**Calculated values of minimum direct gaps for crystals of space group Cm that contain sulfur**

Using VASP with HSE06, I obtained the minimum direct gaps of 15 crystals of space group Cm that contain sulfur, listed in the table below. All calculations used structures that had previously been relaxed with r2SCAN. The mean atomic mass in the table is not a result of the calculations but follows directly from the chemical formula.

```
crystal,minimum direct gap (eV),mean atomic mass (u)
Mg3SeS2,4.0,36.00
BeCu2SiSeS3,2.5,42.42
MgZn2CdS4,3.1,49.46
Ga2Se2S,1.8,65.89
Zr2Hf2SeS7,1.1,70.23
TiSn3Se4S4,0.9,70.68
Sc2Ge2Te3S2,1.3,75.79
GeAs2Te2S2,0.6,77.40
Cd4TeSeS2,1.3,90.04
GeSb2Te2S2,0.3,90.78
NaGaHg2Se3S,1.2,95.36
Cd2TeS,1.0,96.12
Sn2Sb2Te3S2,0.5,103.10
ZnCd2Hg3Te3S3,0.2,114.25
GeBi2Te2S2,0.6,115.70
```

- I obtain the largest minimum direct gap for Mg3SeS2, with 4.0 eV, and the smallest for ZnCd2Hg3Te3S3, with 0.2 eV.
- The mean atomic mass and the minimum direct gap mostly move in opposite directions in this table: a higher mean atomic mass usually goes with a smaller minimum direct gap.
- The tendency does not hold for Cd4TeSeS2 and TiSn3Se4S4. The mean atomic mass of Cd4TeSeS2 is higher (90.04 u, against 70.68 u for TiSn3Se4S4). Its minimum direct gap is larger (1.3 eV, against 0.9 eV).
- The minimum direct gap shows no steady trend as one element is replaced by the next member of its group (GeAs2Te2S2 0.6 eV, GeSb2Te2S2 0.3 eV, GeBi2Te2S2 0.6 eV).